### Maximum atomic spin moment and degree of spin polarisation near the Fermi level of crystals that contain cobalt

For 8 crystals that contain cobalt we calculated the maximum atomic spin moment and degree of spin polarisation near the Fermi level with AM05, using VASP 6.6.1, and collected the results in the table below. The atomic positions and cell shapes were taken from a prior relaxation with PBE. No calculation went into the mean atomic mass. It is derived from the formula of each crystal.

| crystal | structure | mean atomic mass (u) | max. spin moment of an atom (μB) | degree of spin polarisation (%) |
|---|---|---|---|---|
| CoAgSnSb | Pmn2_1 | 101.82 | 0.307 | 17.4 |
| BaCo2As2 | I4/mmm | 81.01 | 0.484 | 26.8 |
| Co5Cu3 | P-6m2 | 60.66 | 1.652 | 61.3 |
| Co2Ni3Cu2 | R3m | 60.15 | 1.718 | 66.5 |
| CoNi3O4 | Cmmm | 37.38 | 2.459 | 50.2 |
| Mg2CoGeO4 | R3m | 30.52 | 2.498 | 100.0 |
| CrCoAs | P-62m | 61.95 | 2.499 | 19.4 |
| MnCoO2 | I4_1/amd | 36.47 | 3.982 | 44.2 |

Across the table, a higher degree of spin polarisation near the Fermi level tends to go with a lower mean atomic mass. Co5Cu3 and MnCoO2 are an example where the tendency fails: the degree of spin polarisation near the Fermi level of Co5Cu3 is higher (61.3 % against 44.2 %), and still its mean atomic mass, 60.66 u, is higher than the 36.47 u found for MnCoO2. On average, the degree of spin polarisation near the Fermi level is 64.8 % for the 3 crystals that contain oxygen, and 38.3 % for the rest. Of the crystals listed, Mg2CoGeO4 has the highest degree of spin polarisation near the Fermi level (100.0 %) and CoAgSnSb the lowest (17.4 %).